Table of mean nearest-neighbour distance and density for crystals of space group P-6m2

MACE 0.3.16 calculations at the MACE-MPA-0 level provide the mean nearest-neighbour distance and density listed here for 9 crystals of space group P-6m2. Mean atomic masses in the table follow from the formulas and are not results of the calculations.

```
crystal      mean nearest-neighbour distance (Å)  density (g/cm³)  mean atomic mass (u)
Ni8SiGe3                                  2.3718            8.488                 59.63
Au2PdSn                                   2.7886           11.778                154.77
Mn2CoIrGe2                                2.4795           10.283                 84.38
Ti12In2TlSn                               2.9146            6.448                 70.45
Sc2Zr2GaIn                                2.9139            5.872                 76.15
Nb4CN3                                    2.2387            7.981                 53.21
BaSrMn2O6                                 2.1142            5.179                 43.08
MgZnGeSb2                                 2.7033            4.957                 81.17
FeCu2Se3                                  2.3795            5.662                 69.98
```

Crystals with a larger mean nearest-neighbour distance mostly have a higher mean atomic mass as well. Against the tendency, Ti12In2TlSn has a larger mean nearest-neighbour distance than Mn2CoIrGe2 (2.9146 Å against 2.4795 Å) and still a mean atomic mass that is lower, 70.45 u against 84.38 u. Mean nearest-neighbour distance ranges from 2.1142 Å for BaSrMn2O6 to 2.9146 Å for Ti12In2TlSn.